### Lattice parameter a and band gap of crystals of space group P4_2/ncm

Calculated values of lattice parameter a and band gap for 7 crystals of space group P4_2/ncm follow. Method: PBE+D3(BJ), program: VASP 6.6.1. Mean atomic mass comes from the formula, not from the calculations.

<table>
<tr><th>crystal</th><th>a (Å)</th><th>mean atomic mass (u)</th><th>band gap (eV)</th></tr>
<tr><td>AuI</td><td>4.270</td><td>161.9</td><td>1.311</td></tr>
<tr><td>AuCl</td><td>4.278</td><td>116.2</td><td>1.858</td></tr>
<tr><td>CuCl</td><td>3.863</td><td>49.5</td><td>2.238</td></tr>
<tr><td>AgH2N</td><td>4.001</td><td>31.0</td><td>0.000</td></tr>
<tr><td>KH2N</td><td>4.956</td><td>13.8</td><td>2.602</td></tr>
<tr><td>NaH2N</td><td>4.311</td><td>9.8</td><td>2.577</td></tr>
<tr><td>LiH2N</td><td>3.564</td><td>5.7</td><td>3.522</td></tr>
</table>

The band gap ranges from 0.000 eV for AgH2N to 3.522 eV for LiH2N. A larger band gap tends to go with a lower mean atomic mass in this set. Compare AuCl with AgH2N: band gap 1.858 eV and 0.000 eV, mean atomic mass 116.2 u and 31.0 u. Here the larger band gap comes with the higher mean atomic mass.